### Crystals that contain sulfur: volume per atom, formation energy and density

Listed below are 12 crystals that contain sulfur. Their volume per atom, formation energy and density were calculated in VASP 6.6.1 with HSE06.

| crystal | structure | volume per atom (Å³) | formation energy (eV/atom) | density (g/cm³) |
|---|---|---|---|---|
| GaAg2BiS4 | I-42m | 24.82 | −0.3749 | 5.2 |
| CuSiAsS | R3m | 19.21 | −0.3811 | 4.3 |
| In6Te2SeS12 | I4/m | 26.54 | −0.3981 | 4.2 |
| Sn4S7O | R3m | 22.30 | −0.5152 | 4.4 |
| NaAlHg2S4 | I-42m | 24.34 | −0.7683 | 4.9 |
| Zn2GaCuS4 | I-42m | 19.44 | −0.8310 | 4.2 |
| AlGaTeS2 | Cc | 25.95 | −0.8384 | 3.7 |
| CaAu2SiS4 | I222 | 24.62 | −0.8524 | 5.0 |
| ScInAg2S4 | P222_1 | 24.62 | −0.9105 | 4.2 |
| LiGaS2 | I-42d | 19.99 | −1.1442 | 2.9 |
| Mg2Zn2SeS3 | R3m | 22.07 | −1.2166 | 3.3 |
| Ca2Mg4Se3S3 | P2/c | 20.72 | −1.7082 | 3.4 |

The highest density belongs to GaAg2BiS4 at 5.2 g/cm³, the lowest density to LiGaS2 at 2.9 g/cm³. On the whole, the higher the formation energy, the higher the density. In6Te2SeS12 and CaAu2SiS4 go against this. In6Te2SeS12 has the higher formation energy (−0.3981 eV/atom against −0.8524 eV/atom) but a lower density (4.2 g/cm³ against 5.0 g/cm³). For the 3 crystals that contain selenium, the mean density is 3.6 g/cm³, compared with 4.3 g/cm³ for the rest.